**Calculated distance to the site's neighbours and change in volume per atom of point defects in crystals that contain sulfur**

PET-OMat-S+D3(BJ) calculations in UPET give the distance to the site's neighbours and change in volume per atom shown below for 11 point defects in crystals that contain sulfur.

\begin{tabular}{lrrrr}
\hline
crystal & crystal structure & defect & mean distance to neighbours (Å) & change in volume (\%) \\
\hline
AlGaCu2S4 & I-4 & Si-doped, cell of 32 atoms & 2.17 & -0.6 \\
HfTiS4 & P-3m1 & 25\% Sb & 2.57 & 1.3 \\
Sn3SeS5 & P3m1 & 5\% Sb & 2.98 & -1.3 \\
ZnS & P6\_3mc & Pt-doped, cell of 32 atoms & 2.36 & 0.2 \\
Sn4SeS7 & R3m & 14.3\% As & 2.72 & 0.9 \\
LiGaS2 & R3m & 7.14\% Br & 2.69 & 2.8 \\
HfS2 & CdI2 type & N-doped, cell of 27 atoms & 2.05 & -0.9 \\
Hf3Se5S & P3m1 & As-doped, cell of 36 atoms & 2.65 & -0.2 \\
MoS2 & R3m & 12.5\% As & 2.56 & -1.1 \\
GeSn4Se5S5 & P3m1 & 8.33\% Bi & 2.82 & 0.5 \\
TaCu3S4 & P-43m & Bi-doped, cell of 32 atoms & 2.72 & 1.3 \\
\hline
\end{tabular}

No clear link between the change in volume per atom and the distance to the site's neighbours appears here. With 2.8 %, LiGaS2 with 7.14% Br tops the table in change in volume per atom. At the bottom is Sn3SeS5 with 5% Sb, with -1.3 %.